# Calculated values of mean nearest-neighbour distance and density across crystals that contain platinum

The data set covers 15 crystals that contain platinum. For each of them the mean nearest-neighbour distance and density were calculated in VASP 6.6.1 with PBE, and the results are listed in the table.

\begin{tabular}{lrrr}
\hline
crystal & structure & mean nearest-neighbour distance (Å) & density (g/cm³) \\
\hline
GaPt12GeSn2 & I4/mmm & 2.80 & 17.555 \\
CoAuPtSn & F-43m & 2.79 & 14.148 \\
PtGe & Pnma & 2.51 & 13.147 \\
Ni2Pt2SiGe & P-6m2 & 2.47 & 12.627 \\
AlCuPtRu2 & I4mm & 2.58 & 11.791 \\
SrPt3O4 & Pm-3n & 2.16 & 11.736 \\
ZrPt3Si2Ge2 & Pm & 2.50 & 10.512 \\
PdPtSbAs & P3m1 & 2.69 & 10.472 \\
MnFeNi5Pt & Amm2 & 2.51 & 10.395 \\
Ni2Pt2MoSi4 & P3m1 & 2.39 & 8.663 \\
Nb4Pt3P8 & P-4m2 & 2.53 & 8.550 \\
MgPt3N3F3 & Pm & 1.92 & 8.436 \\
CoPdPt2Si8 & R-3m & 2.41 & 7.016 \\
Ni3PtSi8 & P4/mmm & 2.38 & 5.809 \\
LiPtClO6 & P312 & 1.84 & 5.590 \\
\hline
\end{tabular}

Of all entries, GaPt12GeSn2 has the largest mean nearest-neighbour distance, at 2.80 Å, while LiPtClO6 has the smallest mean nearest-neighbour distance, at 1.84 Å. In general, the mean nearest-neighbour distance follows the density: where the density is higher, the mean nearest-neighbour distance is usually larger too. Set against Nb4Pt3P8, SrPt3O4 breaks the pattern: with 11.736 g/cm³ its density is higher than the 8.550 g/cm³ of Nb4Pt3P8, but with 2.16 Å its mean nearest-neighbour distance is smaller than the 2.53 Å of Nb4Pt3P8. Although the density of Nb4Pt3P8 is close to that of MgPt3N3F3, at 8.550 g/cm³ compared with 8.436 g/cm³, the two crystals have clearly different mean nearest-neighbour distances, 2.53 Å for Nb4Pt3P8 and 1.92 Å for MgPt3N3F3.